The following effective electron mass and density of 10 crystals that contain lanthanum come from calculations I ran in VASP 6.6.1 with r2SCAN.

| crystal | structure | electron mass (mₑ) | density (g/cm³) |
|---|---|---|---|
| LaLu5Sc2O12 | Cm | 3.303 | 8.024 |
| LaScTaNbO8 | P2 | 2.109 | 6.329 |
| La2Y2Sc2O9 | P3m1 | 1.555 | 5.584 |
| LaLu3Y2O9 | Cm | 1.090 | 7.899 |
| La3AgGeS7 | P6_3 | 1.013 | 4.874 |
| KLaZrSnO6 | I-4 | 0.862 | 5.912 |
| LaScCdO4 | I4mm | 0.699 | 5.877 |
| La2LuAl3O9 | P-3m1 | 0.521 | 7.151 |
| LaSc4InN6 | C2/m | 0.460 | 5.548 |
| NaLaSn2O6 | I-42m | 0.332 | 6.382 |

I see no clear relation between effective electron mass and density in this table. The density is highest for LaLu5Sc2O12 and lowest for La3AgGeS7.